### Notes on shear modulus, Debye temperature and mean nearest-neighbour distance of crystals that contain tungsten

The table below lists the shear modulus, Debye temperature and mean nearest-neighbour distance of 8 crystals that contain tungsten, which I calculated with SevenNet-l3i5 in SevenNet.

| crystal | structure | shear modulus (GPa) | elastic Debye temperature (K) | mean nearest-neighbour distance (Å) |
|---|---|---|---|---|
| CuIrW2 | Pmm2 | 55.54 | 244.6 | 2.73 |
| NbVW2 | Cm | 53.56 | 268.5 | 2.69 |
| TiWGe | I4mm | 70.52 | 342.1 | 2.67 |
| Nb3Ga2W3 | R32 | 66.03 | 306.2 | 2.62 |
| WAs2 | I4/mcm | 52.78 | 286.8 | 2.55 |
| Ta2WCN2 | P3m1 | 160.02 | 491.0 | 2.19 |
| Ga3WMo2O12 | C2/m | 75.89 | 512.2 | 1.95 |
| Zn6WMoN8 | Pm | 39.42 | 355.6 | 1.95 |

As a rule in this table, a higher Debye temperature goes together with a smaller mean nearest-neighbour distance. TiWGe and WAs2 go against this. TiWGe has the higher Debye temperature of the two, 342.1 K compared with 286.8 K, but its mean nearest-neighbour distance, 2.67 Å, is larger than the 2.55 Å of WAs2.